Formation energy, net spin moment per atom and band gap of crystals that contain yttrium

This table gives calculated values of the formation energy, net spin moment per atom and band gap for 6 crystals that contain yttrium, obtained with PBE in VASP. The mean atomic masses are determined by the formulas, not by the calculations.

| crystal | formation energy (eV/atom) | net moment per atom (μB) | band gap (eV) | mean atomic mass (u) |
|---|---|---|---|---|
| PrY (R-3m) | -0.01 | 1.32 | 0.0 | 114.9 |
| YCo4Si (P-6m2) | -0.36 | 0.66 | 0.0 | 58.8 |
| CeYCu4Si2Ge2 (P4mm) | -0.54 | 0.04 | 0.0 | 68.5 |
| GdYAs2 (R-3m) | -1.55 | 1.74 | 0.0 | 99.0 |
| Ba2YNi4O8 (Cmmm) | -1.75 | 0.12 | 0.0 | 48.4 |
| Y2AlFeO6 (Fm-3m) | -2.67 | 0.10 | 0.0 | 35.7 |

Of the crystals listed, PrY has the highest formation energy, -0.01 eV/atom, and Y2AlFeO6 has the lowest, -2.67 eV/atom. Crystals with a higher formation energy tend to have a higher mean atomic mass. Compare YCo4Si (formation energy -0.36 eV/atom, mean atomic mass 58.8 u) with GdYAs2 (formation energy -1.55 eV/atom, mean atomic mass 99.0 u). The formation energy is higher for YCo4Si, but the mean atomic mass is lower, contrary to the tendency.